Calculations with PET-OMat-S in UPET gave the mean nearest-neighbour distance and surface energy for 11 films with (100) faces that contain tellurium, which are tabulated below.

```
crystal,crystal structure,film,mean nearest-neighbour distance (Å),surface energy (J/m²)
Rh3Te2(100),Cmcm,5.5 Å,2.6037,0.811
Ba4In2Te2S5(100),P4/mbm,4.2 Å,2.7550,0.377
CrGeTe2(100),Pnnm,13.6 Å,2.8142,0.244
SnPb3Te2Se2(100),C2/m,14.4 Å,2.9938,0.241
MnCdTe2(100),Pmn2_1,4.6 Å,2.7165,0.213
GeSn4Te5(100),I4,9.8 Å,2.9316,0.189
MgZn2Hg2Te5(100),I-4m2,8.9 Å,2.7099,0.174
Cd4HgTe5(100),Imm2,9.2 Å,2.8154,0.166
Cd2TeSe(100),Pmn2_1,4.4 Å,2.6607,0.158
Pb4TeSe2S(100),I4/mmm,15.4 Å,2.9769,0.137
ZrMoTe8(100),P422,6.6 Å,2.8142,0.082
```

We found no systematic connection between the surface energy and the mean nearest-neighbour distance here. The extremes of the surface energy were 0.811 J/m² for Rh3Te2(100) and 0.082 J/m² for ZrMoTe8(100).